## Substitution energy and distance to the site's neighbours of point defects in crystals that contain tantalum

Here we look at 10 point defects in crystals that contain tantalum. Their substitution energy and distance to the site's neighbours were calculated with PBEsol in the unnamed plane-wave code and are given in the table.

| crystal | crystal structure | defect | substitution energy (eV) | mean distance to neighbours (Å) |
|---|---|---|---|---|
| Ta2CN | Cmc2_1 | O-doped, cell of 32 atoms | -1.67 | 2.26 |
| TaB2 | P6/mmm | V-doped, cell of 24 atoms | -0.19 | 2.38 |
| TaSi4C5 | P3m1 | Ga-doped, cell of 40 atoms | -0.14 | 2.03 |
| TaNb3Al12 | P2/m | Ge-doped, cell of 32 atoms | 0.46 | 2.82 |
| Ta2Nb4C3 | Cm | W-doped, cell of 27 atoms | 0.48 | 2.14 |
| Ta2GaC | P6_3/mmc | Sn-doped, cell of 32 atoms | 0.63 | 2.98 |
| Ta | bcc | Gd-doped, cell of 32 atoms | 1.71 | 2.92 |
| Ta2O5 | C2/c | Ce-doped, cell of 42 atoms | 1.91 | 2.22 |
| TaC | rock salt | Cr-doped, cell of 32 atoms | 1.99 | 2.17 |
| Ta5Si3 | I4/mcm | In-doped, cell of 32 atoms | 2.05 | 2.84 |

- Sn-doped Ta2GaC has the largest distance to the site's neighbours here, 2.98 Å, while Ga-doped TaSi4C5 has the smallest distance to the site's neighbours, 2.03 Å.
- Sorting by distance to the site's neighbours leaves the substitution energy without a clear pattern.
- The 5 crystals that contain carbon have a mean distance to the site's neighbours of 2.32 Å, the others one of 2.64 Å.
- With distances to the site's neighbours of 2.14 Å and 2.17 Å, W-doped Ta2Nb4C3 and Cr-doped TaC are nearly alike in this respect, yet the substitution energy of W-doped Ta2Nb4C3 is 0.48 eV and that of Cr-doped TaC is 1.99 eV.

The defects considered here are neutral, with energies given for atoms exchanged with the pure elements.